# Volume per atom, density and lattice parameter c of crystals of space group P6_3/mmc that contain sulfur

The table contains 9 crystals of space group P6_3/mmc that contain sulfur. For each crystal it shows the volume per atom, density and lattice parameter c, calculated with PBE+D3(BJ) in the unnamed plane-wave code.

```
crystal  volume per atom (Å³)  density (g/cm³)    c (Å)
IrS2                     17.5            8.121  10.7734
WS2                      17.4            7.873  12.1410
NbW3S8                   17.6            7.072  11.9481
HfS2                     21.5            6.241  12.1072
MoS2                     17.3            5.119  12.0906
NbS2                     18.2            4.787  11.5228
SnS2                     22.1            4.579  11.8897
ZrS2                     21.6            3.978  11.9414
GaS                      21.6            3.920  15.4461
```

In general, the volume per atom is smaller where the density is higher, although there are exceptions. The tendency does not hold for IrS2 and MoS2. For IrS2, the density is 8.121 g/cm³ and the volume per atom is 17.5 Å³. For MoS2, they are 5.119 g/cm³ and 17.3 Å³. So IrS2 has the higher density but the larger volume per atom. Heavier atoms account for the higher density of IrS2. Its mean atomic mass is 85.4 u, while that of MoS2 is 53.4 u. Density is mean atomic mass over volume per atom, so IrS2 ends up denser than MoS2 despite its larger volume per atom. Among these crystals, the volume per atom ranges from 17.3 Å³ for MoS2 to 22.1 Å³ for SnS2.